**Calculated mean nearest-neighbour distance and surface energy of films that contain cobalt**

This table contains 12 films that contain cobalt. Their mean nearest-neighbour distance and surface energy were not taken from experiment but calculated with MEAM in LAMMPS.

```
crystal       crystal structure    film  mean nearest-neighbour distance (Å)  surface energy (J/m²)
CoPt(110)                P4/mmm   5.6 Å                                2.615                    2.4
CoPd(100)                  C2/m  17.4 Å                                2.568                    1.8
CoCu2(110)               I4/mmm   8.7 Å                                2.491                    1.6
CoCu(100)                  C2/m  12.3 Å                                2.483                    1.4
Co2Pd(110)               I4/mmm   9.4 Å                                2.471                    2.1
Fe2CoNi(100)              I-4m2   6.9 Å                                2.462                    2.3
TiCo3(111)           Cu3Au type   8.2 Å                                2.459                    2.3
CoCu3(11-20)               R-3m   5.0 Å                                2.436                    1.5
FeCo(100)                  C2/m   8.5 Å                                2.415                    2.4
MnCo(110)             CsCl type   9.9 Å                                2.405                    1.8
MnCo3(110)               P4/mmm   5.9 Å                                2.387                    1.9
MnCoNi2(110)              F-43m   5.9 Å                                2.386                    1.7
```

The surface energy and the mean nearest-neighbour distance appear to be unrelated for the crystals listed here. The mean nearest-neighbour distance ranges from 2.386 Å for MnCoNi2(110) to 2.615 Å for CoPt(110).